Crystals that contain magnesium: effective hole mass, mean nearest-neighbour distance and effective electron mass

This table lists the effective hole mass, mean nearest-neighbour distance and effective electron mass of 11 crystals that contain magnesium, calculated with LDA in SIESTA.

```
crystal               hole mass (mₑ)  mean nearest-neighbour distance (Å)  electron mass (mₑ)
MgSe (rock salt)               0.336                                2.714                 0.3
Mg2SiGeO6 (R3)                 2.124                                1.843                 0.4
Mg3H3N (Pm-3m)                 1.387                                2.091                 0.3
MgZr4ZnO10 (Amm2)              3.193                                2.012                 1.5
MgCdSn2O6 (R3)                 2.065                                2.062                 0.2
Mg3Ga2Cl2O5 (I4/mmm)           1.264                                2.122                 0.4
MgZn3S4 (Pmm2)                 0.419                                2.327                 0.2
KMgHBr2 (Pmmm)                 1.367                                2.501                 0.8
Mg3AsH3 (Pm-3m)                0.629                                2.436                 0.2
MgZnTe2 (P3m1)                 0.303                                2.672                 0.1
MgCd2Te3 (I-4m2)               0.229                                2.776                 0.1
```

The mean nearest-neighbour distance ranges from 1.843 Å for Mg2SiGeO6 to 2.776 Å for MgCd2Te3. The effective hole mass and the mean nearest-neighbour distance broadly move in opposite directions: where the effective hole mass is larger, the mean nearest-neighbour distance is usually smaller. One case that departs from this is KMgHBr2, whose effective hole mass of 1.367 mₑ exceeds the 0.419 mₑ of MgZn3S4, while its mean nearest-neighbour distance of 2.501 Å is larger than the 2.327 Å of MgZn3S4.